The table lists distance to the site's neighbours and change in volume per atom for 13 point defects in crystals that contain manganese, calculated with PET-OMat-S in UPET 0.3.1.

| crystal | crystal structure | defect | mean distance to neighbours (Å) | change in volume (%) |
|---|---|---|---|---|
| Cs2MnTe2 | C2/c | K-doped, cell of 30 atoms | 3.98 | -1.197 |
| BaLa2MnS5 | I4/mcm | Zr-doped, cell of 36 atoms | 2.82 | -2.349 |
| MnAlGe | P4/nmm | 12.5% Mg | 2.72 | 2.831 |
| MnPtSn | half-Heusler | 25% Ir | 2.66 | -0.590 |
| MnAl | P4/mmm | 25% Ga | 2.66 | -0.153 |
| Mn3AlIr4 | Im-3m | Si-doped, cell of 32 atoms | 2.57 | -0.115 |
| MnZnSe2 | R3m | 12.5% Cr | 2.52 | -0.706 |
| Mn2CoNi9 | P4/mmm | V-doped, cell of 48 atoms | 2.50 | -0.079 |
| LaMn2Ge2 | I4/mmm | As-doped, cell of 25 atoms | 2.43 | -0.152 |
| Mn5Si3 | P6_3/mcm | 5% Co | 2.37 | 0.047 |
| Li2MnO2 | P-3m1 | 25% N | 2.10 | -1.527 |
| Mn3O4 | I4_1/amd | 16.7% Zn | 2.02 | -2.455 |
| CaMn2O4 | Fddd | Co-doped, cell of 28 atoms | 1.92 | -1.169 |

Here change in volume per atom says little about distance to the site's neighbours. For the 3 crystals that contain oxygen, the mean distance to the site's neighbours comes to 2.01 Å. The remaining crystals give 2.72 Å.